### Calculated energy above the bulk and band gap for sheets that contain antimony

Here, 16 sheets that contain antimony are listed with their energy above the bulk and band gap. Each value was computed with PBE+D3(BJ) in VASP 6.6.1.

```
crystal               form  energy above the bulk (J/m²)  band gap (eV)
TaSbSe4           3 layers                          0.46          0.000
NbSbN2Cl2     single layer                          0.29          0.000
CuSbPCl           2 layers                          0.81          0.000
HfSbCl            3 layers                          0.43          0.000
TiSbTe2Se2    single layer                          0.46          0.000
NbSbSe4           3 layers                          0.46          0.000
NbSbS4            3 layers                          0.42          0.000
Sb2As2Te3Se3      2 layers                          0.61          0.263
ScSb3Te4Se2       2 layers                          0.47          0.294
ScSbTe3           2 layers                          0.42          0.324
ScBiSb2Te6        2 layers                          0.48          0.372
ScSb3Te5Se        2 layers                          0.48          0.400
BiSb3Te5S         2 layers                          0.60          0.426
Bi4Sb2Te6Se3  single layer                          0.43          0.745
Bi2Sb2Te5S    single layer                          0.40          0.825
YBi2SbS6          2 layers                          0.34          0.857
```

The energy above the bulk does not show a clear connection to the band gap here.